We calculated the band gap, bulk modulus, density and shear modulus of 7 crystals of 5 elements with PBE, using the unnamed code, and list them in the table.

```
crystal               band gap (eV)  bulk modulus (GPa)  density (g/cm³)  shear modulus (GPa)
Lu3ScAl2Ga2O12 (R3)             4.1               150.4             7.24                 77.0
MgZnSiGeO6 (R3)                 3.4               172.3             4.92                 85.0
Na12CuAgAu2O8 (Amm2)            1.5                38.5             3.66                 15.3
MgTiGeSnO6 (R3)                 1.2               101.0             4.92                 55.2
MnAlGaFeF10 (Cm)                0.7                91.2             3.63                 37.0
La4Sb2BrClF4 (Pmm2)             0.2                56.5             5.97                 12.3
Ni2PdRuSi2Ge2 (Pm)              0.0               155.6             7.81                 77.9
```

On the whole, the bulk modulus is higher where the shear modulus is higher, although the rule is not strict. Na12CuAgAu2O8 and La4Sb2BrClF4 provide a counterexample. The shear modulus of Na12CuAgAu2O8 is higher (15.3 GPa against 12.3 GPa), but the bulk modulus of Na12CuAgAu2O8 is lower (38.5 GPa against 56.5 GPa). The mean bulk modulus is 143.0 GPa for the 3 crystals that contain germanium and 84.2 GPa for those that do not.

Because PBE tends to give slightly larger volumes than measured, the densities it yields are usually slightly too low.